## Crystals that contain boron: effective electron mass, band gap and effective hole mass

What this table holds is the effective electron mass, band gap and effective hole mass of 14 crystals that contain boron. None of it is measured: every value comes from PBEsol calculations run in VASP.

```
crystal              electron mass (mₑ)  band gap (eV)  hole mass (mₑ)
AlInB2O6 (R-3)                    0.616            4.0            2.60
BaGaBH2O3 (P6_3/m)                0.641            3.4            1.81
MgBe2B2O6 (Pnnm)                  1.809            6.0            1.61
Al5B2N7 (R3m)                     0.388            2.9            0.82
AlBN2 (Pca2_1)                    0.658            4.3            0.66
Ga2BN3 (R3)                       0.334            2.6            0.62
InAg2BSe4 (I-4)                   0.074            0.5            0.61
Al3Ga2BN6 (P31m)                  0.295            3.4            0.59
AlB5O (C2/m)                      0.374            0.6            0.36
B5SbAs2P2 (R3m)                   0.306            0.3            0.31
AlBAs2 (I2_12_12_1)               0.338            0.8            0.29
B8SbAsP6 (Amm2)                   0.298            0.9            0.28
Al2B2Sb2AsP (R3m)                 0.317            0.6            0.24
GaIn4BP6 (Cm)                     0.136            0.4            0.13
```

The band gap and the effective electron mass go the same way on the whole, in that the larger the one, the larger the other, as a rule rather than without fail. An exception is Al3Ga2BN6: its band gap is larger than that of AlB5O (3.4 eV against 0.6 eV), yet its effective electron mass is smaller (0.295 mₑ against 0.374 mₑ).